# Crystals of two elements compared by volume per atom and density of states near the Fermi level

We calculated the volume per atom and density of states near the Fermi level of 8 crystals of two elements with SCAN. The calculations used VASP 6.6.1. The table gives the results.

| crystal | structure | volume per atom (Å³) | DOS within 0.2 eV of the Fermi level (states/eV per atom) |
|---|---|---|---|
| HfSi2 | Cmcm | 16.0 | 0.21 |
| ZrGa3 | I4/mmm | 17.0 | 0.26 |
| Cu3As | Cu3Au type | 12.4 | 0.27 |
| MgGa3 | Cu3Au type | 17.4 | 0.32 |
| ScPt3 | Cu3Au type | 15.2 | 0.60 |
| Hf3Si2 | P4/mbm | 17.6 | 0.66 |
| NiMo3 | Cu3Au type | 14.2 | 0.77 |
| AgIr | WC type | 15.2 | 0.99 |

No clear trend connects the density of states near the Fermi level with the volume per atom in this set.